The data cover 11 crystals of space group R-3m. Their formation energy and mean nearest-neighbour distance were computed in VASP at the LAK level.

```
crystal,formation energy (eV/atom),mean nearest-neighbour distance (Å)
PtRh,-0.0246,2.78
Cu5Pt3,-0.1881,2.67
TiTaSi2,-0.2041,2.56
ZrHgN2,-0.3256,2.34
K4CdP2,-0.4866,2.92
K4CdSb2,-0.5424,3.22
K4CdAs2,-0.5432,3.01
Ca2N,-0.8293,2.44
Cs2Cd2Br3Cl3,-1.7812,2.94
CsLuSe2,-1.8872,3.06
Cs2Al2SO3,-2.5084,2.24
```

The largest value of the formation energy is −0.0246 eV/atom, for PtRh. The smallest is −2.5084 eV/atom, for Cs2Al2SO3. No clear link between the mean nearest-neighbour distance and the formation energy appears in these data.

The 3 crystals that contain caesium have a mean formation energy of −2.0589 eV/atom. The other crystals have a mean of −0.3930 eV/atom. K4CdP2 and Cs2Cd2Br3Cl3 agree closely in mean nearest-neighbour distance, with 2.92 Å and 2.94 Å. They differ clearly in formation energy, with −0.4866 eV/atom and −1.7812 eV/atom.